**Bulk modulus, minimum direct gap and elastic constant C33 of crystals that contain antimony**

CP2K calculations at the PBE+D3(BJ) level supplied the bulk modulus, minimum direct gap and elastic constant C33 of the 12 crystals that contain antimony collected here.

| crystal | bulk modulus (GPa) | minimum direct gap (eV) | C33 (GPa) |
|---|---|---|---|
| AlBSbAs (R3m) | 80 | 1.302 | 190.95 |
| GaBSbAs (R3m) | 79 | 0.805 | 179.42 |
| Al2SbAs (P3m1) | 60 | 0.334 | 130.36 |
| Al2SbAs (R3m) | 61 | 0.486 | 122.84 |
| LiSbO2 (R-3m) | 79 | 1.100 | 109.22 |
| Al2GaSb3 (P3m1) | 52 | 0.554 | 105.58 |
| Ga2SbP (P-4m2) | 62 | 0.297 | 100.35 |
| InAlSb2 (R3m) | 48 | 0.396 | 91.36 |
| Al5Sb3As2 (I-4m2) | 60 | 0.912 | 90.15 |
| Al2GaSb3 (I-4m2) | 53 | 0.772 | 81.46 |
| InAlSb2 (P-4m2) | 47 | 0.509 | 67.82 |
| TlSbO2 (P4mm) | 38 | 1.564 | 30.63 |

Of all the crystals listed, AlBSbAs has the highest bulk modulus (80 GPa) and TlSbO2 the lowest bulk modulus (38 GPa). Sorting the table by elastic constant C33 reveals a broad trend: crystals with a higher elastic constant C33 mostly have a higher bulk modulus too. The rule does not hold for every pair. Al2SbAs (P3m1) has a higher elastic constant C33 than Ga2SbP (130.36 GPa against 100.35 GPa), yet a lower bulk modulus (60 GPa against 62 GPa). Al2GaSb3 (P3m1) and Al5Sb3As2 also go against the trend: Al2GaSb3 (P3m1) has the higher elastic constant C33, 105.58 GPa against 90.15 GPa, yet its bulk modulus is lower than that of Al5Sb3As2, 52 GPa against 60 GPa. Among the 5 crystals that contain arsenic, the mean bulk modulus is 68 GPa, compared with 54 GPa among the others.